Surface energy, density of states near the Fermi level, mean nearest-neighbour distance and work function of films with (001) faces that contain titanium

The following table collects the surface energy, density of states near the Fermi level, mean nearest-neighbour distance and work function for 14 films with (001) faces that contain titanium. Every entry comes from a calculation with PBEsol in VASP.

```
crystal           crystal structure    film  surface energy (J/m²)  DOS within 0.2 eV of the Fermi level (states/eV per atom)  mean nearest-neighbour distance (Å)  work function (eV)
Ti2VN3(001)                  I4/mmm   6.3 Å                   1.22                                                        0.5                                2.014                3.02
Ti3CN2(001)                  I4/mmm   6.4 Å                   1.37                                                        0.3                                2.067                2.98
TiNbN2(001)                I4_1/amd  10.7 Å                   1.43                                                        0.5                                2.089                3.16
TiTa2N3(001)                 I4/mmm  13.0 Å                   1.25                                                        0.4                                2.120                3.04
Ti2Ta2Nb2C3(001)               C2/m  21.7 Å                   2.69                                                        0.6                                2.123                4.53
TiIrSi2(001)                 P2_1/m  12.0 Å                   2.11                                                        0.6                                2.406                4.96
TiSiGe(001)                    P2/c   8.4 Å                   2.13                                                        0.6                                2.518                4.05
Ti2MoSi6(001)                  C222  13.0 Å                   2.19                                                        0.6                                2.540                3.74
Ti2Pd3(001)                    Cmcm   9.1 Å                   1.76                                                        0.9                                2.566                4.44
TiW4(001)                      C2/m   8.2 Å                   4.03                                                        0.9                                2.589                4.17
TiRu2(001)                 I4_1/amd   5.9 Å                   2.64                                                        1.4                                2.617                4.81
TiMo2(001)                     Fmmm   6.6 Å                   2.98                                                        1.2                                2.649                4.90
Ti2Cu(001)                   I4/mmm  21.2 Å                   2.77                                                        1.1                                2.661                4.06
Ti(001)                         fcc  18.3 Å                   1.77                                                        1.8                                2.812                4.16
```

In most rows, the surface energy is higher when the mean nearest-neighbour distance is larger. This is a tendency rather than a strict rule. An exception appears with Ti(001) and Ti2Ta2Nb2C3(001). Although Ti(001) has the larger mean nearest-neighbour distance (2.812 Å against 2.123 Å), its surface energy of 1.77 J/m² is lower than the 2.69 J/m² of Ti2Ta2Nb2C3(001). A useful pair to look at is TiTa2N3(001) and Ti2Ta2Nb2C3(001). With a mean nearest-neighbour distance of 2.120 Å and 2.123 Å they are close, yet the surface energy is 1.25 J/m² for TiTa2N3(001) and 2.69 J/m² for Ti2Ta2Nb2C3(001).